Densities of states near the Fermi level across crystals of three elements

The following table gives densities of states near the Fermi level for 8 crystals of three elements. The values were obtained from TPSS calculations performed with VASP 6.6.1. The crystal structures had been relaxed beforehand with PBEsol. Mean atomic mass is included as a quantity fixed by the formula, independent of the calculations.

```
crystal          structure  DOS within 0.2 eV of the Fermi level (states/eV per atom)  mean atomic mass (u)
ZnSnB4                Pmmm                                                       0.21                 37.89
Mg3Cu3P4             P-43m                                                       0.53                 38.74
SrNbO3    cubic perovskite                                                       0.23                 45.70
NiPdSi2               P2_1                                                       0.30                 55.32
CdSn3O4              Pm-3m                                                       0.12                 66.57
HfAlNi2            Heusler                                                       0.71                 80.71
Cu2AuSn               Ama2                                                       0.26                110.69
GaPt2Sb             Pmn2_1                                                       0.25                145.41
```

For these crystals, density of states near the Fermi level and mean atomic mass vary largely independently of one another. Among the crystals listed, HfAlNi2 has the highest density of states near the Fermi level (0.71 states/eV per atom) and CdSn3O4 the lowest (0.12 states/eV per atom). Of the crystals listed, 3 contain tin. Their mean density of states near the Fermi level is 0.20 states/eV per atom, while that of the others is 0.40 states/eV per atom.